Listed below are 7 crystals of four elements with their band gaps. These are calculated values, obtained with PBEsol in Elk. The crystal structures had been relaxed beforehand with PBE. The mean atomic mass follows from the formula alone and was not calculated.

```
crystal             mean atomic mass (u)  band gap (eV)
LaLuIr6B4 (P6/mmm)                 125.9          0.000
La4InSi4Sn (P4/m)                   90.2          0.000
ScSnSe2I (I-4m2)                    89.7          0.660
Li2Zn2AgAu (P-6m2)                  74.9          0.000
ScTaPb2O6 (Fm-3m)                   73.6          2.509
AlIn2SbP2 (I-4m2)                   73.4          0.182
Sr2ZrTiO6 (Fm-3m)                   41.0          2.349
```

Crystals with a higher mean atomic mass tend, on the whole, to have a smaller band gap. For ScSnSe2I and Li2Zn2AgAu the tendency is reversed. The mean atomic mass is 89.7 u for ScSnSe2I and 74.9 u for Li2Zn2AgAu, while the band gap is 0.660 eV and 0.000 eV, so that the band gap of ScSnSe2I is larger despite its higher mean atomic mass. For ScTaPb2O6 and AlIn2SbP2, the mean atomic mass hardly differs (73.6 u against 73.4 u), while the band gap differs clearly (2.509 eV against 0.182 eV).